## Density of states near the Fermi level and maximum atomic spin moment for a set of films with (111) faces

This table lists the density of states near the Fermi level and maximum atomic spin moment of 12 films with (111) faces. All values were calculated with PBEsol in Quantum ESPRESSO 7.5.

| crystal | crystal structure | film | DOS within 0.2 eV of the Fermi level (states/eV per atom) | max. spin moment of an atom (μB) |
|---|---|---|---|---|
| Ni2Rh3(111) | – | 11 Å, Ni at the surface | 1.79 | 0.7 |
| Mn4Ni4N(111) | – | 8 Å, Ni at the surface | 1.37 | 1.7 |
| Co(111) | fcc | 10.0 Å | 1.08 | 1.8 |
| Fe2Mo7(111) | – | 8 Å, Fe at the surface | 0.71 | 2.3 |
| Ni2Au(111) | – | 7 Å, Ni at the surface | 2.19 | 0.7 |
| AlCo3(111) | Cu3Au type | 6.1 Å | 1.42 | 1.6 |
| Fe(111) | – | 12 Å, Fe at the surface | 1.15 | 2.7 |
| ScTi2(111) | – | 8 Å, Ti at the surface | 2.09 | 1.2 |
| MnNi3(111) | Cu3Au type | 4.0 Å | 1.17 | 3.5 |
| Fe2Ni3Pt3(111) | – | 8 Å, Pt at the surface | 0.74 | 2.9 |
| GaNi3(111) | Cu3Au type | 4.1 Å | 1.29 | 0.4 |
| CoPd(111) | – | 8 Å, Pd at the surface | 0.86 | 1.8 |

Of the crystals listed, MnNi3(111) has the largest maximum atomic spin moment (3.5 μB) and GaNi3(111) the smallest (0.4 μB). As a rule, the density of states near the Fermi level is lower where the maximum atomic spin moment is larger. This is a tendency, not a strict law. Compare ScTi2(111) with GaNi3(111). Although ScTi2(111) has the larger maximum atomic spin moment (1.2 μB, against 0.4 μB), its density of states near the Fermi level of 2.09 states/eV per atom is higher than the 1.29 states/eV per atom of GaNi3(111). On average, the maximum atomic spin moment is 2.6 μB for the 3 crystals that contain iron, and 1.5 μB for the rest.